## Films that contain lithium: electron affinity, band gap and surface energy

The table below lists the electron affinity, band gap and surface energy of 17 films that contain lithium, calculated with r2SCAN in VASP 6.6.1.

| crystal | crystal structure | film | electron affinity (eV) | band gap (eV) | surface energy (J/m²) |
|---|---|---|---|---|---|
| LiGaPb2O6(10-10) | P-31m | 18.7 Å | 6.244 | 0.3 | 1.24 |
| LiNbO3(11-20) | R3c | 7.7 Å | 4.194 | 3.3 | 1.32 |
| Li2TiF6(001) | P4_2/mnm | 9.1 Å | 3.668 | 5.2 | 0.31 |
| LiGe2N3(110) | Cmc2_1 | 9.6 Å | 3.009 | 2.9 | 1.54 |
| Li2SnF6(10-10) | P-31m | 17.5 Å | 2.965 | 6.4 | 0.39 |
| LiMgAs(110) | half-Heusler | 11.0 Å | 2.876 | 1.9 | 0.76 |
| LiC(100) | Immm | 7.3 Å | 2.388 | 3.8 | 0.57 |
| CaLiN(010) | Pnma | 7.3 Å | 2.068 | 1.0 | 1.08 |
| Li2S(110) | antifluorite | 22.1 Å | 1.744 | 4.0 | 0.60 |
| LiSi2N3(110) | Cmc2_1 | 4.6 Å | 1.615 | 3.8 | 1.87 |
| Li4HN(001) | I4_1/a | 9.8 Å | 1.239 | 1.2 | 0.90 |
| Li3ICl2(110) | I4/mmm | 5.5 Å | 1.116 | 5.9 | 0.05 |
| LiCl(110) | rock salt | 14.3 Å | 1.067 | 6.0 | 0.40 |
| Li2SiO3(110) | Cmc2_1 | 9.3 Å | 1.051 | 4.9 | 1.08 |
| Li2CN2(100) | I4/mmm | 7.3 Å | 1.017 | 4.1 | 0.43 |
| Li2O(111) | antifluorite | 5.3 Å | 0.751 | 3.3 | 0.66 |
| LiBO2(010) | P2_1/c | 8.7 Å | 0.739 | 6.0 | 0.71 |

Of all entries, LiSi2N3(110) has the highest surface energy (1.87 J/m²) and Li3ICl2(110) the lowest (0.05 J/m²). As a rule, though not without exception, a crystal with a larger band gap has a lower surface energy.

Compare LiSi2N3(110) and Li4HN(001): the band gap is 3.8 eV for LiSi2N3(110) and 1.2 eV for Li4HN(001), so LiSi2N3(110) has the larger band gap. Its surface energy, however, is higher: 1.87 J/m² against 0.90 J/m². The tendency fails for Li2SiO3(110) and Li2O(111) too. Although the band gap of Li2SiO3(110), 4.9 eV, is larger than that of Li2O(111), 3.3 eV, the surface energy of Li2SiO3(110), 1.08 J/m², is higher than that of Li2O(111), 0.66 J/m². For the 5 entries that contain nitrogen, the surface energy averages 1.16 J/m². For all other entries it averages 0.67 J/m².